### Crystals of space group Immm: density of states near the Fermi level and Fermi velocity

This table gathers calculated density of states near the Fermi level and Fermi velocity for 10 crystals of space group Immm. The calculations were done in FLEUR with PBE. We list the mean atomic mass for reference. It is worked out from the formula, not from the calculations.

| crystal | mean atomic mass (u) | DOS within 0.2 eV of the Fermi level (states/eV per atom) | mean Fermi velocity (×10⁵ m/s) |
|---|---|---|---|
| CdAg2 | 109.38 | 0.30 | 13.04 |
| Al2Cu | 39.17 | 0.36 | 10.52 |
| Al2Ni | 37.55 | 0.27 | 7.79 |
| TiTaSi2 | 71.25 | 0.48 | 5.43 |
| VPt2 | 147.03 | 0.71 | 4.49 |
| TiRu3 | 87.77 | 0.98 | 3.41 |
| VNi2 | 56.11 | 0.89 | 3.35 |
| AlRu3 | 82.55 | 0.95 | 3.11 |
| AgRu3 | 102.77 | 1.25 | 2.75 |
| Ni2Pd | 74.60 | 1.67 | 2.37 |

The highest Fermi velocity belongs to CdAg2 (13.04 ×10⁵ m/s). The lowest Fermi velocity belongs to Ni2Pd (2.37 ×10⁵ m/s). Crystals with a higher Fermi velocity mostly have a lower density of states near the Fermi level. The tendency does not hold everywhere. Compare CdAg2 and Al2Ni: the Fermi velocity is 13.04 ×10⁵ m/s for CdAg2 and 7.79 ×10⁵ m/s for Al2Ni, while the density of states near the Fermi level is 0.30 states/eV per atom for CdAg2 and 0.27 states/eV per atom for Al2Ni, so the density of states near the Fermi level of CdAg2 is higher. If we split the table, the 3 crystals that contain ruthenium come to a mean Fermi velocity of 3.09 ×10⁵ m/s, compared with 6.71 ×10⁵ m/s for the others.